## Mean nearest-neighbour distance, density, band gap and formation energy of crystals that contain hafnium

Below are the mean nearest-neighbour distance, density, band gap and formation energy of 15 crystals that contain hafnium. All values were calculated with revPBE, using SIESTA.

| crystal | mean nearest-neighbour distance (Å) | density (g/cm³) | band gap (eV) | formation energy (eV/atom) |
|---|---|---|---|---|
| HfGeO4 (I4_1/a) | 1.878 | 8.045 | 3.75 | −2.4638 |
| ZrHfGe2O8 (I-4) | 1.879 | 6.880 | 3.63 | −2.4487 |
| Hf3TiO8 (P-43m) | 2.018 | 8.844 | 3.32 | −3.2285 |
| HfSnO4 (P-4m2) | 2.075 | 8.304 | 1.48 | −2.3075 |
| HfTi2Pb3O9 (Cmmm) | 2.132 | 8.571 | 2.15 | −2.3035 |
| Ca2HfSnO6 (Fm-3m) | 2.227 | 5.626 | 3.37 | −2.5550 |
| ZrHfTaN3 (P2_1/m) | 2.238 | 11.625 | 0.00 | −1.4948 |
| Hf2N (rutile) | 2.245 | 12.984 | 0.00 | −1.2347 |
| HfNbN2 (P-6m2) | 2.247 | 10.870 | 0.00 | −1.4082 |
| HfSnPb2O6 (Fm-3m) | 2.259 | 9.183 | 2.42 | −1.8232 |
| HfTaC2 (R-3m) | 2.271 | 13.335 | 0.00 | −0.8774 |
| ZrHfN2 (P-3m1) | 2.294 | 10.174 | 0.00 | −1.7687 |
| ZrHfN2 (P3m1) | 2.294 | 10.173 | 0.00 | −1.7697 |
| ZrHfN2 (P4/mmm) | 2.297 | 10.191 | 0.00 | −1.7996 |
| Hf2ZnPt (P4mm) | 2.816 | 13.804 | 0.00 | −0.6241 |

- The density and the formation energy tend to rise together.
- Compare Hf3TiO8 with ZrHfGe2O8: the density is 8.844 g/cm³ and 6.880 g/cm³, so Hf3TiO8 has the higher density. The formation energy of Hf3TiO8 (−3.2285 eV/atom) is nevertheless lower than that of ZrHfGe2O8 (−2.4487 eV/atom).
- The density ranges from 5.626 g/cm³ for Ca2HfSnO6 to 13.804 g/cm³ for Hf2ZnPt.